## Maximum gap near the Fermi level, outward shift of the neighbours and maximum shift of a host atom of point defects in crystals that contain thallium from calculation

Using r2SCAN in the unnamed code, we calculated the maximum gap near the Fermi level, outward shift of the neighbours and maximum shift of a host atom of 8 point defects in crystals that contain thallium, which the table below summarizes.

| crystal | crystal structure | defect | max. gap near the Fermi level (eV) | mean outward shift of neighbours (Å) | max. shift of a host atom (Å) |
|---|---|---|---|---|---|
| TlCl | rock salt | Tl vacancy, cell of 31 atoms | 2.716 | 0.1 | 0.08 |
| TlAgTe | Pnma | Tl vacancy, cell of 23 atoms | 0.962 | 0.0 | 0.20 |
| Tl3AsSe2S | Cm | Tl vacancy (5-fold site), cell of 27 atoms | 1.153 | 0.0 | 0.27 |
| CsKTl2O2 | P-1 | K vacancy, cell of 35 atoms | 1.678 | 0.3 | 0.29 |
| Tl3AsSe3 | R3m | As-on-Tl antisite, cell of 28 atoms | 0.543 | 0.0 | 0.35 |
| TlGeI3 | Cmcm | Ge-on-I antisite (site 2 of 2), cell of 30 atoms | 0.853 | −0.2 | 0.85 |
| Tl2HgSiTe4 | I-42m | Si vacancy, cell of 31 atoms | 0.812 | 0.6 | 0.93 |
| Tl3SbS3 | R3m | Sb vacancy, cell of 27 atoms | 0.443 | 1.1 | 1.22 |

The maximum gap near the Fermi level mostly decreases as the maximum shift of a host atom increases. The trend does not hold for the K vacancy in CsKTl2O2 and the Tl vacancy in TlAgTe. Although the maximum shift of a host atom of the K vacancy in CsKTl2O2 is larger (0.29 Å compared with 0.20 Å), its maximum gap near the Fermi level is larger, at 1.678 eV against 0.962 eV.